Crystals of space group Cmmm: calculated Poisson's ratio and bulk modulus

The table below lists the Poisson's ratio and bulk modulus of 15 crystals of space group Cmmm, calculated with PBEsol in the unnamed code.

```
crystal      Poisson's ratio  bulk modulus (GPa)
SnPb5Se2S4             0.276                  58
YSc2F9                 0.318                  89
In3Ni2Ag               0.318                 103
In3Ni2Cu               0.313                 111
In3Ni2Au               0.323                 112
TiNbAl6                0.174                 123
TiAl6W                 0.189                 135
Co2IrSn3               0.279                 155
Y2Sc4AlGaN8            0.229                 197
NbWSi4                 0.182                 207
ZrGe3O8                0.278                 219
AlMoO4                 0.261                 244
NbCo2Mo                0.353                 252
TaMoO4                 0.315                 269
Hf3NbN4                0.256                 292
```

The bulk modulus and the Poisson's ratio appear to vary independently here. SnPb5Se2S4 and Hf3NbN4 mark the lower and upper limits of the bulk modulus, with 58 GPa and 292 GPa respectively.